For 11 crystals that contain nitrogen, elastic constant C12 and elastic constant C33 were calculated with PET-OMat-S using UPET 0.3.1. The results are given below.

```
crystal            C12 (GPa)  C33 (GPa)
Ta2SiN (P4/mmm)          272     449.91
Y3Sc3AlN7 (R3m)          111     370.02
TaSN (P4/nmm)            153     366.77
Al2GaIn2N5 (R3m)          87     340.26
YSc4InN6 (P4mm)           65     265.45
Al2PN (R3m)               52     263.75
Al6SbN5 (P3m1)           109     202.12
HfCrN2 (P3m1)             93     145.58
Ga2In2As3N (R3m)          38     128.69
La2AsN (P3m1)             50     113.61
Sr6SbPN2 (P4/mmm)         19     106.06
```

The largest value of elastic constant C12 is found for Ta2SiN, the smallest for Sr6SbPN2. The two values are 272 GPa and 19 GPa. The data show a tendency for a higher elastic constant C33 to go with a higher elastic constant C12. The tendency does not hold for Al2GaIn2N5 compared with Al6SbN5. Although the elastic constant C33 of Al2GaIn2N5 is higher (340.26 GPa against 202.12 GPa), its elastic constant C12, 87 GPa, is lower than the 109 GPa of Al6SbN5. YSc4InN6 and HfCrN2 also run counter to the tendency. Of the two, YSc4InN6 has the higher elastic constant C33 (265.45 GPa versus 145.58 GPa), while its elastic constant C12 is lower (65 GPa versus 93 GPa).

It cannot be concluded from these calculations that all of these crystals can be made. Some exist only on paper.